Below, 7 crystals that contain tantalum with their maximum atomic spin moment and degree of spin polarisation near the Fermi level, each value calculated at the r2SCAN+rVV10 level in VASP. All calculations use structures relaxed previously with r2SCAN.

| crystal | structure | max. spin moment of an atom (μB) | degree of spin polarisation (%) |
|---|---|---|---|
| TaVO4 | Cmmm | 1.8 | 99.99 |
| HfTiTaO6 | Imm2 | 0.9 | 99.63 |
| TaRuPb2O6 | P4/mmm | 0.8 | 93.55 |
| TiTaO4 | Cmmm | 0.6 | 73.32 |
| Ba2TaFeO6 | P4/mmm | 4.0 | 71.00 |
| TaCrWN3 | P3m1 | 2.1 | 13.81 |
| Ti2Ta2Cu5Ag | P4mm | 0.3 | 5.44 |

There is no discernible trend of degree of spin polarisation near the Fermi level with maximum atomic spin moment among these entries. The 3 crystals that contain titanium have a mean maximum atomic spin moment of 0.6 μB, the rest a mean of 2.2 μB. The largest maximum atomic spin moment in the table belongs to Ba2TaFeO6 (4.0 μB), the smallest to Ti2Ta2Cu5Ag (0.3 μB).